The table covers 11 point defects in crystals that contain gold. Their substitution energy, distance to the site's neighbours and change in volume per atom were not measured but calculated, using PET-OMAD-S as implemented in UPET 0.3.1.

```
crystal      crystal structure                      defect  substitution energy (eV)  mean distance to neighbours (Å)  change in volume (%)
In3Ni5AgAu7               Amm2  Al-doped, cell of 32 atoms                      −0.7                            2.791                  −1.2
InAuTe2                   P3m1  Cd-doped, cell of 36 atoms                      −0.3                            2.850                  −0.5
RbIn2Au4                I4/mcm  Sr-doped, cell of 28 atoms                      −1.3                            3.317                  −1.1
MgAlAu2               P6_3/mmc  Sn-doped, cell of 32 atoms                       0.8                            2.753                   1.7
SrGa2Au2                  Cmme  Ge-doped, cell of 30 atoms                       0.1                            2.602                   0.0
La2Al6AgAu                P4mm  In-doped, cell of 30 atoms                       0.1                            2.755                   1.2
Cd8Au5                   I-43m  Zn-doped, cell of 26 atoms                       0.3                            3.011                  −0.2
Au5Sn                      R32  Na-doped, cell of 24 atoms                      −0.5                            2.954                   0.5
LuInAu2                Heusler  Mg-doped, cell of 32 atoms                      −0.4                            2.867                  −0.3
NaAu2              cubic Laves  Pb-doped, cell of 24 atoms                       1.1                            3.286                   0.6
CuAu                    P4/mmm  Ag-doped, cell of 32 atoms                       0.2                            2.723                  −0.1
```

A higher substitution energy tended to go with a larger change in volume per atom in this table. Zn-doped Cd8Au5 and Na-doped Au5Sn did not fit this. The substitution energy of Zn-doped Cd8Au5 was higher (0.3 eV against −0.5 eV), but its change in volume per atom, −0.2 %, was smaller than the 0.5 % of Na-doped Au5Sn.

Of all entries, Pb-doped NaAu2 had the highest substitution energy, at 1.1 eV, and Sr-doped RbIn2Au4 the lowest, at −1.3 eV. Of the crystals in the table, 4 contain indium. Their mean substitution energy was −0.7 eV, against 0.3 eV for the others.

Defect energies were computed for neutral defects, with atoms exchanged with the pure elements.